### Computed band gap and mean nearest-neighbour distance for a set of sheets that contain tungsten

We calculated the band gap and mean nearest-neighbour distance of 14 sheets that contain tungsten with r2SCAN in VASP 6.6.1. The results are collected in the table below.

<table>
<tr><th>crystal</th><th>band gap (eV)</th><th>mean nearest-neighbour distance (Å)</th></tr>
<tr><td>W2SnSe2S4</td><td>0.6</td><td>2.47</td></tr>
<tr><td>W2MoTeSe3S2</td><td>1.6</td><td>2.49</td></tr>
<tr><td>ReWMoS6</td><td>0.0</td><td>2.39</td></tr>
<tr><td>W3MoTe4S4</td><td>1.2</td><td>2.52</td></tr>
<tr><td>W3TeS5</td><td>1.8</td><td>2.44</td></tr>
<tr><td>W2MoTe2Se3S</td><td>1.5</td><td>2.53</td></tr>
<tr><td>W2MoTe3Se3</td><td>1.3</td><td>2.59</td></tr>
<tr><td>W2SnTe2Se2S2</td><td>0.0</td><td>2.53</td></tr>
<tr><td>ReWSe3S</td><td>0.0</td><td>2.47</td></tr>
<tr><td>W2SnTe4Se2</td><td>0.0</td><td>2.67</td></tr>
<tr><td>WMo3Se2S6</td><td>1.7</td><td>2.42</td></tr>
<tr><td>ReWSeS3</td><td>0.0</td><td>2.41</td></tr>
<tr><td>W3MoSe6S2</td><td>1.6</td><td>2.47</td></tr>
<tr><td>W3Se5S</td><td>1.7</td><td>2.48</td></tr>
</table>

There is no clear trend linking the mean nearest-neighbour distance to the band gap in this set of crystals. The mean nearest-neighbour distance of ReWSe3S is 2.47 Å and that of W3Se5S is 2.48 Å, almost the same. Their band gaps, 0.0 eV and 1.7 eV, differ clearly.